Below are the defect formation energy, outward shift of the neighbours and maximum shift of a host atom of 7 point defects in crystals that contain silicon. None of these values is measured: each was calculated with PET-MAD-S 1.6, using UPET 0.3.1.

<table>
<tr><th>crystal</th><th>crystal structure</th><th>defect</th><th>defect formation energy (eV)</th><th>mean outward shift of neighbours (Å)</th><th>max. shift of a host atom (Å)</th></tr>
<tr><td>Si7Ge</td><td>R3m</td><td>Si vacancy (site 4 of 7), cell of 31 atoms</td><td>3.3</td><td>0.2</td><td>0.834</td></tr>
<tr><td>Pd2Si</td><td>P-62m</td><td>Pd-on-Si antisite (site 1 of 2), cell of 27 atoms</td><td>2.5</td><td>0.2</td><td>0.752</td></tr>
<tr><td>Si2Ge3Sn</td><td>I-4m2</td><td>Sn-on-Ge antisite (next to 2 Si and 2 Sn), +1% biaxial strain in the (001) plane, cell of 54 atoms</td><td>0.4</td><td>0.1</td><td>0.123</td></tr>
<tr><td>SiGe</td><td>wurtzite</td><td>Ge-on-Si antisite, cell of 36 atoms</td><td>0.0</td><td>0.0</td><td>0.043</td></tr>
<tr><td>Si2GeC</td><td>R3m</td><td>Ge-on-Si antisite (next to 1 C), cell of 28 atoms</td><td>0.5</td><td>0.0</td><td>0.061</td></tr>
<tr><td>PdPt3Si2</td><td>Amm2</td><td>Pd-on-Pt antisite (site 1 of 4), cell of 36 atoms</td><td>-0.1</td><td>0.0</td><td>0.048</td></tr>
<tr><td>Si3Ge4Sn</td><td>P3m1</td><td>Si vacancy (site 3 of 3), cell of 31 atoms</td><td>3.0</td><td>-0.2</td><td>0.385</td></tr>
</table>

The defect formation energy ranges from -0.1 eV for the Pd-on-Pt antisite in PdPt3Si2 to 3.3 eV for the Si vacancy in Si7Ge. Crystals with a higher defect formation energy tend to have a larger maximum shift of a host atom as well, although the trend is not perfect. Compare the Ge-on-Si antisite in SiGe with the Pd-on-Pt antisite in PdPt3Si2: the Ge-on-Si antisite in SiGe has the higher defect formation energy (0.0 eV against -0.1 eV) but the smaller maximum shift of a host atom (0.043 Å against 0.048 Å).